### Computed volume per atom and density of crystals of space group P3m1

The table gives volume per atom and density of 11 crystals of space group P3m1. These are calculated values, obtained with vdW-DF-cx in SIESTA.

| crystal | volume per atom (Å³) | density (g/cm³) |
|---|---|---|
| Pt3Te2Se4 | 22.10 | 9.7 |
| Ta2W2Se5S3 | 20.12 | 8.4 |
| TaMoTeSe3 | 22.21 | 8.0 |
| TaMo2Te4Se2 | 24.69 | 7.8 |
| Ti2W2Se5S3 | 20.04 | 6.6 |
| TaPtSnS6 | 20.08 | 6.3 |
| In3SbAs2 | 31.21 | 5.5 |
| Cd2TeS | 30.10 | 5.3 |
| Zr2Se3S | 24.20 | 5.2 |
| Mg2IBr3 | 29.23 | 3.9 |
| SiC | 10.71 | 3.1 |

The volume per atom of In3SbAs2 is the largest in the set (31.21 Å³). The volume per atom of SiC is the smallest (10.71 Å³). There is no clear trend between the volume per atom and the density here. Density follows from two numbers: mean atomic mass and volume per atom. Divide the first by the second. If mass is in u and volume in Å³, a factor of 1.6605 gives g/cm³.